# Debye temperature and maximum zone-centre phonon frequency without LO shift of crystals that contain cadmium

For 9 crystals that contain cadmium, the table gives the Debye temperature and maximum zone-centre phonon frequency without LO shift as calculated with r2SCAN in GPAW 26.7.0.

```
crystal     structure  elastic Debye temperature (K)  max. phonon at Γ, no LO shift (cm⁻¹)
HgCdTe2          P3m1                          146.1                                137.96
Cd2HgTe2Se      I-4m2                          156.9                                161.83
Cd2HgTe2S        P3m1                          160.9                                258.67
LiAlCd2Te4      I-42m                          179.4                                309.68
ZnCdTe2          P3m1                          188.8                                171.03
ZnCd2Te2Se       P3m1                          188.9                                190.14
CdTe        rock salt                          200.0                                 71.06
ZnCdTeSe         Pmm2                          205.6                                179.96
ZnCdSe2           R3m                          221.8                                209.92
```

Of all crystals in the table, LiAlCd2Te4 has the highest maximum zone-centre phonon frequency without LO shift (309.68 cm⁻¹) and CdTe the lowest (71.06 cm⁻¹). Sorting by Debye temperature does not bring the maximum zone-centre phonon frequency without LO shift values into any clear order.